Calculations with PBEsol, run in VASP, provide the electron affinity, ionisation energy and mean nearest-neighbour distance of the 15 single layers that contain sulfur below.

| crystal | electron affinity (eV) | ionisation energy (eV) | mean nearest-neighbour distance (Å) |
|---|---|---|---|
| Zr2Sn2SeS7 | 6.224 | 6.460 | 2.55 |
| Hf4TiSnS12 | 5.848 | 6.287 | 2.49 |
| ZrHfSnSeS5 | 5.476 | 6.212 | 2.53 |
| ZrHf4TiS12 | 5.484 | 6.201 | 2.49 |
| AlPS4 | 4.080 | 6.191 | 2.10 |
| Zr2HfTiS8 | 5.550 | 6.181 | 2.47 |
| ZrHfSeS3 | 5.326 | 6.037 | 2.55 |
| ZrHf2Se3S3 | 5.169 | 5.858 | 2.57 |
| Pt2Se3S | 4.388 | 5.835 | 2.44 |
| CdS | 4.467 | 5.234 | 2.65 |
| NbSeSI2 | 3.810 | 5.159 | 2.53 |
| BeAl2S4 | 3.436 | 5.146 | 2.23 |
| AlCoP2S6 | 3.853 | 4.892 | 2.13 |
| Sb2As2Te5S | 4.275 | 4.640 | 2.80 |
| Ge4TeSe2S | 3.382 | 4.266 | 2.51 |

The mean nearest-neighbour distance and the electron affinity show no clear relation in this table. The table places Sb2As2Te5S at the top in mean nearest-neighbour distance with 2.80 Å and AlPS4 at the bottom with 2.10 Å. A similar mean nearest-neighbour distance does not mean a similar electron affinity: Hf4TiSnS12 has 2.49 Å and 5.848 eV, Ge4TeSe2S has 2.51 Å and 3.382 eV.